# Computed density of states near the Fermi level, distance to the site's neighbours and change in volume per atom for nitrogen-doped crystals

We report the calculated density of states near the Fermi level, distance to the site's neighbours and change in volume per atom of 12 nitrogen-doped crystals. All values come from GFN1-xTB runs in tblite.

```
crystal	crystal structure	defect	DOS within 0.4 eV of the Fermi level (states/eV per atom)	mean distance to neighbours (Å)	change in volume (%)
GeC	rock salt	N-doped, cell of 32 atoms	0.4	2.2490	-0.065
Nb3S4	P6_3/m	N-doped, cell of 28 atoms	0.9	2.3453	-4.415
Ti2O	CdI2 type	N-doped, cell of 27 atoms	2.6	2.1274	-0.504
Si7Ge	R-3m	N-doped, +0.8% biaxial strain in the (0001) plane, cell of 32 atoms	0.6	2.3138	-2.507
TiO	Pm-3m	N-doped, cell of 24 atoms	1.5	1.9755	0.043
Si4PbC5	P3m1	N-doped, cell of 30 atoms	0.1	1.9742	-0.137
Si3Ge2C	P3m1	N-doped, +2.25% biaxial strain in the (0001) plane, cell of 24 atoms	0.2	1.6932	0.295
Ti4O5	I4/m	N-doped, cell of 36 atoms	1.8	2.0225	-0.370
Si4GeSnC4	Cm	N-doped, cell of 30 atoms	0.2	1.9604	-0.540
Ge	diamond	N-doped, cell of 32 atoms	0.1	2.3186	-2.604
SiC	Pmm2	N-doped, +2.4% biaxial strain in the (010) plane, cell of 32 atoms	0.2	1.7641	1.101
TaW2MoS8	P-6m2	N-doped, cell of 36 atoms	0.2	1.9948	-0.715
```

Crystals with a larger distance to the site's neighbours tend to have a smaller change in volume per atom. The trend does not hold for N-doped GeC and N-doped Si4GeSnC4. Although the distance to the site's neighbours of N-doped GeC is larger (2.2490 Å versus 1.9604 Å), its change in volume per atom, −0.065 %, is larger than that of N-doped Si4GeSnC4, −0.540 %. A further exception is N-doped Ti2O: its distance to the site's neighbours is larger than that of N-doped TaW2MoS8 (2.1274 Å against 1.9948 Å), yet its change in volume per atom is larger (−0.504 % against −0.715 %). At the extremes of change in volume per atom lie N-doped SiC, with 1.101 %, and N-doped Nb3S4, with −4.415 %.